## Computed mean nearest-neighbour distance and formation energy for crystals of space group R3m

For 8 crystals of space group R3m, the mean nearest-neighbour distance and formation energy were calculated with PBE+D3(BJ) in CP2K 2026.2. The results are given in the following table. Unlike the other columns, the mean atomic mass derives from the chemical formula alone.

| crystal | mean nearest-neighbour distance (Å) | mean atomic mass (u) | formation energy (eV/atom) |
|---|---|---|---|
| ZnSiN2 | 1.78 | 30.37 | -0.59 |
| ZnGeN2 | 1.89 | 41.51 | -0.11 |
| BaSiN2 | 1.93 | 48.36 | -0.34 |
| ZnSnN2 | 2.06 | 53.03 | 0.10 |
| AlGaIn2P4 | 2.42 | 56.28 | -0.35 |
| Ga2In5SbAs6 | 2.60 | 91.77 | -0.16 |
| In5SbAs2P2 | 2.62 | 90.77 | -0.14 |
| Bi3Sb5 | 2.98 | 154.47 | -0.01 |

As a rule, though not without exceptions, the crystals with the larger mean nearest-neighbour distance are also those with the higher mean atomic mass. One exception is In5SbAs2P2, compared with Ga2In5SbAs6. Although the mean nearest-neighbour distance of In5SbAs2P2 is larger (2.62 Å against 2.60 Å), its mean atomic mass (90.77 u) is lower than that of Ga2In5SbAs6 (91.77 u). The largest mean nearest-neighbour distance in the table belongs to Bi3Sb5 (2.98 Å). The smallest belongs to ZnSiN2 (1.78 Å). Substituting one element by its heavier group neighbours increases the mean nearest-neighbour distance step by step (ZnSiN2 1.78 Å, ZnGeN2 1.89 Å, ZnSnN2 2.06 Å).